Memo on elastic constant C33, mean nearest-neighbour distance, maximum zone-centre phonon frequency without LO shift and elastic constant C13 of crystals that contain niobium

The table below lists the elastic constant C33, mean nearest-neighbour distance, maximum zone-centre phonon frequency without LO shift and elastic constant C13 of 6 crystals that contain niobium, which I calculated with WC in SIESTA.

| crystal | C33 (GPa) | mean nearest-neighbour distance (Å) | max. phonon at Γ, no LO shift (cm⁻¹) | C13 (GPa) |
|---|---|---|---|---|
| KLiNb2O6 (R3) | 194.94 | 2.00 | 904.79 | 35.5 |
| Sr2NbPbO6 (P4/mmm) | 242.95 | 2.21 | 740.95 | 49.0 |
| LiNbO3 (R3c) | 230.34 | 1.93 | 873.82 | 72.1 |
| ScNbB4 (P6/mmm) | 440.95 | 2.01 | 847.46 | 112.5 |
| NbP (I4_1md) | 275.24 | 2.53 | 391.84 | 134.2 |
| NbWSi (P-62m) | 341.89 | 2.56 | 482.34 | 176.0 |

The elastic constant C13 ranges from 35.5 GPa for KLiNb2O6 to 176.0 GPa for NbWSi. The data show a positive link between elastic constant C13 and elastic constant C33, although some crystals may not follow it.

I find that LiNbO3 and Sr2NbPbO6 break the tendency. LiNbO3 has the higher elastic constant C13 (72.1 GPa to 49.0 GPa), while its elastic constant C33, 230.34 GPa, is lower than that of Sr2NbPbO6, 242.95 GPa. I split the table into the 3 crystals that contain oxygen and the remainder. The mean elastic constant C13 is 52.2 GPa in the first group and 140.9 GPa in the second.